**Worked example: elastic constant C13, elastic constant C11, transverse speed of sound and longitudinal speed of sound of crystals that contain hafnium**

The table below lists the elastic constant C13, elastic constant C11, transverse speed of sound and longitudinal speed of sound of 7 crystals that contain hafnium, all calculated with MACE-MPA-0 in MACE 0.3.16.

| crystal | structure | C13 (GPa) | C11 (GPa) | transverse speed of sound (km/s) | longitudinal speed of sound (km/s) |
|---|---|---|---|---|---|
| ZrHfTiGeO8 | I-4 | 120.2 | 360.2 | 2.18 | 6.0 |
| Hf3Cr2Al3 | P6_3/mcm | 63.5 | 205.0 | 2.54 | 4.7 |
| Hf2Ti3CrN6 | P-6 | 93.4 | 333.0 | 3.32 | 6.4 |
| HfNbVN3 | I4mm | 180.1 | 465.3 | 3.36 | 6.8 |
| HfGeO4 | I4_1md | 135.3 | 356.1 | 3.45 | 6.3 |
| HfTi3Al2C2 | P3m1 | 73.0 | 256.1 | 3.85 | 6.6 |
| ZrHf2TiC2N2 | P4/mmm | 125.7 | 539.6 | 4.41 | 7.4 |

The elastic constant C13 and the elastic constant C11 broadly rise together: the crystals with a higher elastic constant C13 are, for the most part, those with a higher elastic constant C11. This does not hold for every pair. Although the elastic constant C13 of HfNbVN3 (180.1 GPa) is higher than that of ZrHf2TiC2N2 (125.7 GPa), the elastic constant C11 of HfNbVN3 is lower: 465.3 GPa against 539.6 GPa. At one end of the range of elastic constants C13 stands HfNbVN3, with 180.1 GPa. At the other end is Hf3Cr2Al3, with 63.5 GPa. If we group together the 3 crystals that contain nitrogen, their elastic constants C13 average 133.1 GPa. The other crystals average 98.0 GPa.